Electronic permittivity, volume per atom and static permittivity of crystals that contain magnesium

Below are 10 crystals that contain magnesium. Their electronic permittivity, volume per atom and static permittivity were calculated using PBE as implemented in VASP.

\begin{tabular}{lrrrr}
\hline
crystal & structure & electronic relative permittivity & volume per atom (Å³) & static relative permittivity \\
\hline
MgCdTe2 & P-4m2 & 6.887 & 35.3 & 9.85 \\
MgZnTe2 & Pmc2\_1 & 6.914 & 32.0 & 9.75 \\
MgSe & zinc blende & 4.645 & 26.9 & 7.26 \\
SrMg2As2 & P-3m1 & 8.853 & 25.5 & 15.45 \\
MgZn3Se4 & Pmm2 & 6.568 & 24.4 & 9.83 \\
Mg3Zn2CdSe3S3 & Cm & 5.392 & 24.3 & 8.78 \\
MgO & P6\_3/mmc & 2.977 & 11.3 & 7.43 \\
ScAlMgO4 & R3m & 3.659 & 11.0 & 13.54 \\
Mg2SiSnO6 & R3 & 3.581 & 10.3 & 11.16 \\
Mg2SiO4 & spinel & 3.040 & 9.6 & 8.09 \\
\hline
\end{tabular}

In most cases a crystal with a higher electronic permittivity also has a larger volume per atom. Not every pair fits. SrMg2As2 has an electronic permittivity of 8.853 and MgCdTe2 one of 6.887, yet the volume per atom of SrMg2As2 (25.5 Å³) is smaller than that of MgCdTe2 (35.3 Å³).

A second case of this kind involves MgZn3Se4 and MgSe: with an electronic permittivity of 6.568 against 4.645, MgZn3Se4 has the higher electronic permittivity of the two, but a volume per atom of 24.4 Å³, which is smaller than the 26.9 Å³ found for MgSe. Of the crystals listed, 4 contain oxygen. Their mean volume per atom is 10.6 Å³, compared with 28.1 Å³ for the rest. The largest volume per atom belongs to MgCdTe2 (35.3 Å³), the smallest volume per atom to Mg2SiO4 (9.6 Å³). With PBE, volumes are generally slightly larger than measured ones, so densities are slightly underestimated.